The numbers below are calculated, not measured. They give maximum atomic spin moment and gap between filled and empty levels for 9 aluminium vacancies, from PBE runs in the unnamed plane-wave code.

```
crystal     crystal structure                                                                  defect  max. spin moment of an atom (μB)  gap between filled and empty levels (eV)
ZnAl2Se4                  I-4                              Al vacancy (site 1 of 2), cell of 34 atoms                             0.234                                      0.41
AlCuO2               P6_3/mmc  Al vacancy, −2.4% biaxial strain in the (0001) plane, cell of 31 atoms                             0.244                                      0.00
Al5AsP4                   R3m                              Al vacancy (site 3 of 5), cell of 69 atoms                             0.264                                      0.05
ScAl3O6                    R3                              Al vacancy (site 2 of 3), cell of 39 atoms                             0.301                                      0.00
LuAl2GaO6                  R3                              Al vacancy (site 2 of 2), cell of 39 atoms                             0.362                                      0.24
Al3GaO6                    Cm                              Al vacancy (site 1 of 3), cell of 29 atoms                             0.477                                      0.00
AlInO3                    R3m                                            Al vacancy, cell of 34 atoms                             0.484                                      0.15
Be2Al3GaO8                 Pm                              Al vacancy (site 1 of 3), cell of 41 atoms                             0.780                                      0.00
MnAlO3                    P-1                                            Al vacancy, cell of 29 atoms                             3.005                                      0.25
```

Gap between filled and empty levels and maximum atomic spin moment don't seem related here. Neither one tells you much about the other.